For 13 crystals that contain tin we calculated the density and volume per atom with SevenNet-0, using SevenNet. The results are collected in the table below. The mean atomic mass follows from the formula, so it does not depend on the method used.

<table>
<tr><th>crystal</th><th>structure</th><th>density (g/cm³)</th><th>volume per atom (Å³)</th><th>mean atomic mass (u)</th></tr>
<tr><td>AuSn2Sb2</td><td>Aea2</td><td>8.384</td><td>26.9</td><td>136</td></tr>
<tr><td>AuSn4</td><td>Ccce</td><td>8.423</td><td>26.5</td><td>134</td></tr>
<tr><td>InAuPdSn</td><td>P3m1</td><td>10.141</td><td>22.0</td><td>134</td></tr>
<tr><td>CdCu2SnTe4</td><td>I-42m</td><td>5.806</td><td>31.1</td><td>109</td></tr>
<tr><td>Ta3SnS6</td><td>P6_3/mcm</td><td>6.545</td><td>21.7</td><td>85</td></tr>
<tr><td>Hf3SnO8</td><td>Fmm2</td><td>9.421</td><td>11.5</td><td>65</td></tr>
<tr><td>ZnSn4O5</td><td>R-3m</td><td>6.805</td><td>15.1</td><td>62</td></tr>
<tr><td>Si2GeSn</td><td>R3m</td><td>4.209</td><td>24.4</td><td>62</td></tr>
<tr><td>Sc9In2SnB3</td><td>P-3m1</td><td>4.216</td><td>20.6</td><td>52</td></tr>
<tr><td>CdSnF4</td><td>R-3m</td><td>5.593</td><td>15.2</td><td>51</td></tr>
<tr><td>Al2SnPbO6</td><td>I-42m</td><td>7.250</td><td>10.9</td><td>48</td></tr>
<tr><td>MgSnO2</td><td>P3m1</td><td>4.641</td><td>15.7</td><td>44</td></tr>
<tr><td>Mg4SiSnO8</td><td>P2/m</td><td>4.317</td><td>10.2</td><td>27</td></tr>
</table>

In most rows, a higher mean atomic mass is paired with a larger volume per atom. Treat this as a tendency, not a rule. A counterexample: Hf3SnO8 (mean atomic mass 65 u, volume per atom 11.5 Å³) and Sc9In2SnB3 (mean atomic mass 52 u, volume per atom 20.6 Å³). The mean atomic mass of Hf3SnO8 is higher, yet its volume per atom is smaller.

Ta3SnS6 and Si2GeSn are a further exception. The mean atomic mass is higher for Ta3SnS6 (85 u) than for Si2GeSn (62 u), but the volume per atom does not follow, since 21.7 Å³ for Ta3SnS6 is smaller than 24.4 Å³ for Si2GeSn. The largest volume per atom in the table belongs to CdCu2SnTe4, and the smallest volume per atom belongs to Mg4SiSnO8. The mean volume per atom is 12.7 Å³ among the 5 crystals that contain oxygen and 23.6 Å³ among those that do not.